**Net spin moments per atom of crystals of space group C2/m**

For this report, 7 crystals of space group C2/m were studied. Their net spin moments per atom, as calculated with r2SCAN in VASP, are shown in the table. Before these calculations, the crystal structures were relaxed with PBE+U, which is another method. Unlike the other columns, the mean atomic mass was not calculated in the runs but simply worked out from the formula.

| crystal | net moment per atom (μB) | mean atomic mass (u) |
|---|---|---|
| K2V8O17 | 0.296 | 28 |
| Sr2MnFe2O6 | 1.181 | 40 |
| FeNi4Ag3O8 | 0.126 | 46 |
| Hf2CoAgF11 | 0.200 | 49 |
| VFePbO5 | 0.000 | 49 |
| LiNi2BiO4 | 0.125 | 50 |
| K2Co2Bi2O7 | 0.000 | 56 |

On the whole, the net spin moment per atom tends to be smaller where the mean atomic mass is higher. LiNi2BiO4 departs from this tendency: its mean atomic mass is higher than that of VFePbO5 (50 u against 49 u), yet its net spin moment per atom is larger (0.125 μB against 0.000 μB).